For 14 crystals that contain indium I calculated the density and volume per atom with MACE-MPA-0, running the calculations in MACE 0.3.16. The table lists the results. The column with the mean atomic mass comes from the formulas, not from the calculations.

```
crystal              density (g/cm³)  volume per atom (Å³)  mean atomic mass (u)
GdInCuO4 (I4mm)                7.589                  12.5                  57.1
AlInB2N4 (P-4m2)               4.978                   9.1                  27.4
TiInN2 (C2/m)                  6.928                  11.4                  47.7
AlGaIn2P4 (P-42m)              3.952                  23.6                  56.3
LiInTe2 (P3m1)                 4.638                  33.7                  94.2
Ta4InTe4Se4 (F-43m)            7.931                  26.8                 128.1
In2CO (Fd-3m)                  7.621                  14.0                  64.4
GaInO3 (R-3c)                  6.897                  11.2                  46.5
Na2GaInS4 (I-4)                2.920                  25.5                  44.8
Ga5InAs3P3 (Pm)                4.666                  23.2                  65.1
ScMnIn2Ni4 (R-3m)              7.925                  14.8                  70.5
In4Sb2AsP (Pm)                 5.282                  31.8                 101.1
AlGa6InN8 (P1)                 5.804                  12.0                  42.0
GaInO3 (R3c)                   6.757                  11.4                  46.5
```

I see a tendency for crystals with a higher mean atomic mass to have a larger volume per atom too, with some exceptions. Against this tendency, the volume per atom of GdInCuO4 (12.5 Å³) is smaller than that of Na2GaInS4 (25.5 Å³), although GdInCuO4 has a higher mean atomic mass (57.1 u against 44.8 u).

GaInO3 (R-3c) and AlGa6InN8 also go against the tendency. GaInO3 (R-3c) has the higher mean atomic mass (46.5 u against 42.0 u), yet its volume per atom of 11.2 Å³ is smaller than that of AlGa6InN8, which is 12.0 Å³. The 3 crystals that contain nitrogen have a mean volume per atom of 10.8 Å³, the others one of 20.8 Å³. GdInCuO4 and AlGaIn2P4 have nearly the same mean atomic mass (57.1 u and 56.3 u), but clearly different volume per atom: 12.5 Å³ against 23.6 Å³.